For 15 crystals that contain silicon, the table gives the elastic constant C12, longitudinal speed of sound, minimum optical phonon frequency and elastic constant C44 as calculated with PET-OMAD-S+D3(BJ) in UPET.

```
crystal     structure  C12 (GPa)  longitudinal speed of sound (km/s)  min. optical phonon at Γ (cm⁻¹)  C44 (GPa)
Mg2SiSe4       spinel      45.77                               5.097                             68.4         39
AlAgSi2N4         I-4     188.37                               8.356                            121.5        112
SiGe5N8           I-4     166.49                               7.858                            148.5        153
Zn2SiGeSb4        I-4      45.73                               4.096                             50.7         37
ZnSiN2           P3m1     129.29                               8.033                            172.8         71
Hf2SiN4         I-42d     155.05                               6.005                             97.9        117
AlCuSi2N4         I-4     193.48                               9.407                            153.2        145
Zr2SiN4         I-42d     142.97                               7.519                            129.6        111
Si7SnC8           R3m     105.13                              10.157                             72.9        126
Ru4Si3Ge           R3     151.02                               6.129                            132.4         90
HfSiC2         P6_3mc     109.32                               5.840                             48.0         36
Hf3Si3N8          P-6     129.52                               5.424                           -123.8         48
LiAlSi2N4         I-4     120.33                              10.397                            357.3        178
Si4SnC5           R3m     108.72                               9.514                             97.4        117
Zn2SiGeAs4        I-4      57.18                               4.969                             67.0         54
```

The minimum optical phonon frequency ranges from -123.8 cm⁻¹ for Hf3Si3N8 to 357.3 cm⁻¹ for LiAlSi2N4. As a tendency, crystals whose elastic constant C44 is higher also have a higher minimum optical phonon frequency. The tendency does not hold for Si7SnC8 and ZnSiN2: the elastic constant C44 of Si7SnC8 is higher (126 GPa against 71 GPa), but its minimum optical phonon frequency, 72.9 cm⁻¹, is lower than that of ZnSiN2, 172.8 cm⁻¹.

The table reports imaginary frequencies with a negative sign. Any such mode means that the structure, as given, is not stable.